The table lists the band gap and electron affinity of 19 films with (10-10) faces. All values were calculated with PBE0@PBE in GPAW 26.7.0. The crystal structures had been relaxed beforehand with a different method, PBE.

```json
[
  {"crystal": "ZnO(10-10)", "crystal structure": "–", "film": "11 Å, Zn at the surface", "band gap (eV)": 3.2, "electron affinity (eV)": 4.55},
  {"crystal": "Zn3CdO4(10-10)", "crystal structure": "–", "film": "11 Å, Cd at the surface", "band gap (eV)": 2.6, "electron affinity (eV)": 4.25},
  {"crystal": "CdS(10-10)", "crystal structure": "wurtzite", "film": "18.2 Å", "band gap (eV)": 2.8, "electron affinity (eV)": 4.17},
  {"crystal": "CdTe(10-10)", "crystal structure": "wurtzite", "film": "12.1 Å", "band gap (eV)": 2.5, "electron affinity (eV)": 3.62},
  {"crystal": "GaAs(10-10)", "crystal structure": "wurtzite", "film": "14.0 Å", "band gap (eV)": 2.0, "electron affinity (eV)": 3.59},
  {"crystal": "GaN(10-10)", "crystal structure": "wurtzite", "film": "8.4 Å", "band gap (eV)": 3.3, "electron affinity (eV)": 3.57},
  {"crystal": "AlGa5N6(10-10)", "crystal structure": "P31m", "film": "4.8 Å", "band gap (eV)": 3.2, "electron affinity (eV)": 3.54},
  {"crystal": "MgZnSe2(10-10)", "crystal structure": "P6_3mc", "film": "7.2 Å", "band gap (eV)": 3.5, "electron affinity (eV)": 3.45},
  {"crystal": "AlP(10-10)", "crystal structure": "wurtzite", "film": "6.7 Å", "band gap (eV)": 3.3, "electron affinity (eV)": 3.32},
  {"crystal": "ZnS(10-10)", "crystal structure": "wurtzite", "film": "13.3 Å", "band gap (eV)": 4.0, "electron affinity (eV)": 3.19},
  {"crystal": "SiGe(10-10)", "crystal structure": "wurtzite", "film": "6.8 Å, H-capped", "band gap (eV)": 2.3, "electron affinity (eV)": 2.95},
  {"crystal": "Ca2PbF6(10-10)", "crystal structure": "P-3m1", "film": "3.5 Å", "band gap (eV)": 6.3, "electron affinity (eV)": 2.87},
  {"crystal": "Al2GaB3P3N3(10-10)", "crystal structure": "P31m", "film": "9.6 Å", "band gap (eV)": 3.0, "electron affinity (eV)": 2.86},
  {"crystal": "Al5GaN6(10-10)", "crystal structure": "P31m", "film": "4.7 Å", "band gap (eV)": 3.8, "electron affinity (eV)": 2.82},
  {"crystal": "AlN(10-10)", "crystal structure": "–", "film": "14 Å, Al at the surface", "band gap (eV)": 4.7, "electron affinity (eV)": 2.29},
  {"crystal": "BN(10-10)", "crystal structure": "wurtzite", "film": "8.8 Å", "band gap (eV)": 5.9, "electron affinity (eV)": 1.65},
  {"crystal": "Rb2SnF6(10-10)", "crystal structure": "P-3m1", "film": "21.4 Å", "band gap (eV)": 8.2, "electron affinity (eV)": 1.50},
  {"crystal": "SiC(10-10)", "crystal structure": "P6_3mc", "film": "5.4 Å, H-capped", "band gap (eV)": 4.9, "electron affinity (eV)": 1.21},
  {"crystal": "C(10-10)", "crystal structure": "P6_3/mmc", "film": "4.4 Å, H-capped", "band gap (eV)": 4.1, "electron affinity (eV)": 0.50}
]
```

The electron affinity ranges from 0.50 eV for C(10-10) to 4.55 eV for ZnO(10-10). In most cases, the crystal with the larger electron affinity has the smaller band gap. ZnO(10-10) and SiGe(10-10) go against this tendency. The electron affinity of ZnO(10-10) is larger, at 4.55 eV against 2.95 eV. Yet its band gap is larger, at 3.2 eV against 2.3 eV. The tendency also fails for MgZnSe2(10-10) and Al2GaB3P3N3(10-10). Here MgZnSe2(10-10) has a larger electron affinity (3.45 eV versus 2.86 eV). Its band gap, however, is larger (3.5 eV versus 3.0 eV). Ca2PbF6(10-10) and Al2GaB3P3N3(10-10) have nearly the same electron affinity, 2.87 eV and 2.86 eV. Their band gap differs clearly, with 6.3 eV against 3.0 eV.